Table of Poisson's ratio and formation energy for crystals that contain tantalum

The table lists the Poisson's ratio and formation energy of 8 crystals that contain tantalum, as calculated with HSE06 in the unnamed plane-wave code. The mean atomic mass was obtained from the formula, not from the calculations.

| crystal | structure | mean atomic mass (u) | Poisson's ratio | formation energy (eV/atom) |
|---|---|---|---|---|
| ZrTa2SiC4 | P3m1 | 66.16 | 0.3545 | -0.06 |
| Ta2NbSiC4 | P3m1 | 66.37 | 0.3187 | -0.03 |
| Ta2Al3Co | R-3m | 83.63 | 0.2516 | -0.35 |
| Ta3NbB4 | Pm-3m | 84.87 | 0.2419 | -0.77 |
| Ta3WN4 | P-6m2 | 97.84 | 0.2433 | -0.98 |
| TaMoSi | P-62m | 101.66 | 0.2657 | -0.63 |
| TaNb2Mo3 | P4/mmm | 109.10 | 0.3740 | -0.16 |
| TaNbGe | I4/mmm | 115.50 | 0.3524 | -0.42 |

Where the formation energy is higher, the Poisson's ratio is usually higher too. One exception is given by Ta2NbSiC4 and TaNb2Mo3, with values of formation energy of -0.03 eV/atom and -0.16 eV/atom and values of Poisson's ratio of 0.3187 and 0.3740. Here the crystal with the higher formation energy, Ta2NbSiC4, has the lower Poisson's ratio. The Poisson's ratio is highest for TaNb2Mo3 and lowest for Ta3NbB4, with values of 0.3740 and 0.2419 respectively.